Below are 9 point defects in crystals that contain oxygen with their gap between filled and empty levels, change in volume per atom and distance to the site's neighbours. All values were calculated with r2SCAN+rVV10 using the unnamed plane-wave code.

| crystal | crystal structure | defect | gap between filled and empty levels (eV) | change in volume (%) | mean distance to neighbours (Å) |
|---|---|---|---|---|---|
| K3TaO8 | I-42m | Sr-doped, cell of 24 atoms | 0.000 | −0.77 | 2.51 |
| NbInO4 | P2/c | Pb-doped, cell of 24 atoms | 0.000 | 2.50 | 2.29 |
| NiO | rock salt | 6.25% Au | 0.000 | 2.71 | 2.29 |
| PbO2 | rutile | 3.12% C | 0.000 | 1.15 | 2.27 |
| CrO3 | Ama2 | Cl-doped, cell of 32 atoms | 0.074 | 4.00 | 2.23 |
| ScTaO4 | P2/c | Hf-doped, cell of 24 atoms | 0.000 | 0.83 | 2.09 |
| AlPO4 | I-4 | Ge-doped, cell of 30 atoms | 0.817 | 0.40 | 1.92 |
| LaAsO4 | I4_1/a | Ge-doped, cell of 24 atoms | 0.000 | 0.64 | 1.76 |
| ZrSiO4 | I4_1/amd | Ge-doped, cell of 36 atoms | 5.233 | 1.29 | 1.72 |

The data show no evident relation between the gap between filled and empty levels and the change in volume per atom. Values of change in volume per atom range from −0.77 % for Sr-doped K3TaO8 to 4.00 % for Cl-doped CrO3.